Crystals that contain zinc and their calculated band gaps

For 8 crystals that contain zinc, the band gaps given below were obtained from WC calculations performed in FLEUR MaX-R8.1. The crystal structures had been relaxed beforehand with r2SCAN. The column for mean atomic mass is derived from the formula and does not depend on the calculations.

| crystal | mean atomic mass (u) | band gap (eV) |
|---|---|---|
| MgZnTe2 (R3m) | 86 | 1.228 |
| ZnSe (zinc blende) | 72 | 1.134 |
| Zn4TeSeS2 (Cm) | 67 | 0.806 |
| Zn3HgS4 (Pm) | 66 | 0.994 |
| Mg2ZnHgS4 (I-42m) | 55 | 1.620 |
| ZnMoN2 (P6_3/mmc) | 47 | 0.238 |
| MgZn3S4 (P-43m) | 44 | 2.212 |
| ZnO (CsCl type) | 41 | 0.000 |

The band gap of MgZn3S4, 2.212 eV, is the largest band gap in the set. At the other end lies ZnO, with 0.000 eV. No clear relation between band gap and mean atomic mass is apparent in this table.